# Crystals of space group I4_1/amd: computed maximum atomic spin moment, volume per atom and lattice parameter c

We calculate the maximum atomic spin moment, volume per atom and lattice parameter c of 6 crystals of space group I4_1/amd with PBEsol, using GPAW, and collect the results in the table below.

| crystal | max. spin moment of an atom (μB) | volume per atom (Å³) | c (Å) |
|---|---|---|---|
| MgFe2O4 | 3.73 | 10.71 | 8.5933 |
| FePt | 2.83 | 13.53 | 7.6955 |
| FeNi | 2.56 | 10.93 | 7.0891 |
| FeCo | 2.43 | 10.94 | 7.2793 |
| Cu2OF2 | 0.62 | 16.02 | 10.0371 |
| CaTi2S4 | 0.56 | 18.86 | 8.0260 |

In most cases a larger maximum atomic spin moment comes with a smaller volume per atom. FePt departs from this tendency. Its maximum atomic spin moment is larger than that of FeNi (2.83 μB against 2.56 μB), but its volume per atom is larger (13.53 Å³ against 10.93 Å³). Among the crystals, MgFe2O4 reaches the largest maximum atomic spin moment with 3.73 μB, while CaTi2S4 shows the smallest maximum atomic spin moment with 0.56 μB.